This table gives the minimum direct gaps of 7 crystals of space group R3m. The values come from rSCAN calculations run in Quantum ESPRESSO. The structures used here come from an earlier relaxation with r2SCAN. The mean atomic mass is not a result of the calculations. It follows from the formula.

| crystal | minimum direct gap (eV) | mean atomic mass (u) |
|---|---|---|
| RbClO3 | 5.75 | 34 |
| NaNbO3 | 3.84 | 33 |
| KNbO3 | 3.63 | 36 |
| CaTiO3 | 3.56 | 27 |
| BaTiO3 | 3.35 | 47 |
| RbIO3 | 3.20 | 52 |
| RbO3F | 2.77 | 30 |

In this table, the mean atomic mass does not follow the minimum direct gap in any clear way. The minimum direct gap ranges from 2.77 eV for RbO3F to 5.75 eV for RbClO3.